Crystals that contain arsenic: calculated band gap and formation energy

The table lists the band gap and formation energy of 13 crystals that contain arsenic, calculated with r2SCAN in VASP. No calculation is needed for the mean atomic mass, which is determined by the formula.

| crystal | band gap (eV) | mean atomic mass (u) | formation energy (eV/atom) |
|---|---|---|---|
| TaNbBiAs (Cm) | 0.0 | 139.44 | -0.1480 |
| WAs2 (P6_222) | 0.0 | 111.23 | 0.4665 |
| Cd2GePbAs4 (I-4) | 0.0 | 100.54 | -0.1080 |
| Ga3InSb2As2 (P3m1) | 0.0 | 89.67 | -0.2459 |
| Al3Ga3Sb5As (P3m1) | 0.4 | 81.15 | -0.2641 |
| La2AsO2 (I4/mmm) | 0.0 | 76.95 | -2.9627 |
| B3Sb2As (Imm2) | 0.8 | 58.48 | 0.2165 |
| Na6BiAs (P4/mmm) | 0.4 | 52.73 | -0.4909 |
| PbAs2O6 (P-31m) | 2.9 | 50.34 | -1.4462 |
| Sc6As2S (C2/m) | 0.0 | 50.18 | -1.2203 |
| Al2AsP (F-43m) | 1.8 | 39.96 | -0.6819 |
| Zn4AsPH2O10 (P1) | 3.4 | 29.41 | -1.7298 |
| Al2AsCNO (R-3m) | 0.0 | 28.48 | -0.7094 |

Of the crystals listed, WAs2 has the highest formation energy (0.4665 eV/atom) and La2AsO2 the lowest (-2.9627 eV/atom). Crystals with a higher mean atomic mass generally have a higher formation energy as well, though not without exception. La2AsO2 and Al2AsP run against this trend. The mean atomic mass of La2AsO2 is higher (76.95 u versus 39.96 u), while its formation energy is lower (-2.9627 eV/atom versus -0.6819 eV/atom). Splitting the table, the 4 crystals that contain oxygen give a mean formation energy of -1.7120 eV/atom, while the others give -0.2751 eV/atom.